## Density, lattice parameter a and formation energy for a set of crystals of space group P4/nmm that contain fluorine

This table contains density, lattice parameter a and formation energy of 7 crystals of space group P4/nmm that contain fluorine. The values come from PET-MAD-S 1.6+D3(BJ) calculations run in UPET. The column for mean atomic mass is computed from the formula alone.

```
crystal   density (g/cm³)  a (Å)  mean atomic mass (u)  formation energy (eV/atom)
BaSnF4              5.472   4.31                    55                      -3.397
CaSnF4              4.481   4.19                    39                      -3.278
CaPbF4              5.858   4.37                    54                      -3.251
SrBiS2F             5.583   4.02                    76                      -2.099
BaBiS2F             5.832   4.14                    86                      -2.074
CaBiS2F             5.211   3.92                    66                      -2.058
SrSbSe2F            5.372   4.08                    77                      -1.931
```

The lattice parameter a ranges from 3.92 Å for CaBiS2F to 4.37 Å for CaPbF4. The data show a tendency for lattice parameter a to decrease as formation energy increases: entries with a higher formation energy mostly have a smaller lattice parameter a.

CaPbF4 and BaSnF4 do not follow this tendency. CaPbF4 has the higher formation energy (-3.251 eV/atom against -3.397 eV/atom), but its lattice parameter a is larger (4.37 Å against 4.31 Å). Separating the 3 crystals that contain sulfur from the others gives mean lattice parameters a of 4.03 Å and 4.24 Å, respectively. Going down the group in CaBiS2F 3.92 Å, SrBiS2F 4.02 Å, BaBiS2F 4.14 Å, the lattice parameter a becomes larger each time.